# Table of calculated elastic constant C13 and density for crystals that contain gallium

The following table summarizes the elastic constant C13 and density calculated for 9 crystals that contain gallium, where every calculation used SevenNet-0 in SevenNet.

| crystal | C13 (GPa) | density (g/cm³) |
|---|---|---|
| LaGa2BiO6 (P-3m1) | 130.97 | 6.8 |
| LuGaIn2 (P4/mmm) | 50.30 | 8.7 |
| AlGaCu2Se4 (P-3m1) | 46.39 | 4.9 |
| AlGaIn3P5 (R3m) | 41.49 | 4.1 |
| Al3Ga2As4P (R3m) | 40.72 | 4.0 |
| Ga3SbP2 (P3m1) | 39.47 | 4.7 |
| Ga5SbAs4 (R3m) | 33.30 | 5.1 |
| AlGa2Sb3 (P3m1) | 31.14 | 4.9 |
| Ga5InSb6 (R3) | 27.17 | 5.3 |

Among the crystals in the table, LuGaIn2 has the highest density (8.7 g/cm³), whereas Al3Ga2As4P has the lowest (4.0 g/cm³). Comparing the elastic constant C13 with the density, we find no clear trend in this table. The 3 crystals that contain phosphorus have a mean density of 4.3 g/cm³, while the remaining ones average 6.0 g/cm³.

It should be kept in mind that calculations of this kind leave open whether every one of these crystals can be made, as some exist only on paper.